This table contains 7 crystals that contain palladium with their formation energy and net spin moment per atom, calculated with PBEsol in GPAW 26.7.0.

```
crystal	structure	formation energy (eV/atom)	net moment per atom (μB)
ZnFe2Pd	P4/mmm	0.1653	0.000
FePdSn2	P6/mmm	-0.2311	0.503
Co3Ni2Pd3	Pmm2	0.0647	0.969
MnNi2Pd	I-4m2	-0.0140	1.158
Co3Pd2	C2/m	0.0726	1.197
AlFe4Pd2Bi	R3m	0.0085	1.265
FePd	CsCl type	0.1030	1.703
```

The largest value of net spin moment per atom belongs to FePd (1.703 μB), the smallest to ZnFe2Pd (0.000 μB). Across the listed crystals, net spin moment per atom and formation energy vary without a clear connection.